## Calculated density of states near the Fermi level and work function for films that contain tungsten

Below are 9 films that contain tungsten. For each, the table gives density of states near the Fermi level and work function, calculated with PBEsol in GPAW 26.7.0.

```
crystal      crystal structure                    film  DOS within 0.2 eV of the Fermi level (states/eV per atom)  work function (eV)
TiW(010)                  Cmmm                   6.8 Å                                                       1.55                 4.8
ReW3(0001)                R-3m                   4.5 Å                                                       1.22                 4.1
NbWMo(110)                   –  9 Å, Nb at the surface                                                       0.78                 4.7
WSi2(110)               I4/mmm                   4.5 Å                                                       0.71                 4.5
WSO(100)                  Cmmm                  10.4 Å                                                       0.68                 4.6
WMo2(010)                 Cmmm                  20.0 Å                                                       0.67                 4.8
HfWO4(010)                Pmmm                  17.1 Å                                                       0.63                 3.4
TiWSi2(100)               Imm2                   6.2 Å                                                       0.61                 3.9
HfWTe8(100)               P422                  19.4 Å                                                       0.51                 4.9
```

Compare density of states near the Fermi level with work function. No clear pattern emerges in this table. At the top of the range is TiW(010), with the highest density of states near the Fermi level: 1.55 states/eV per atom. At the bottom is HfWTe8(100), with 0.51 states/eV per atom.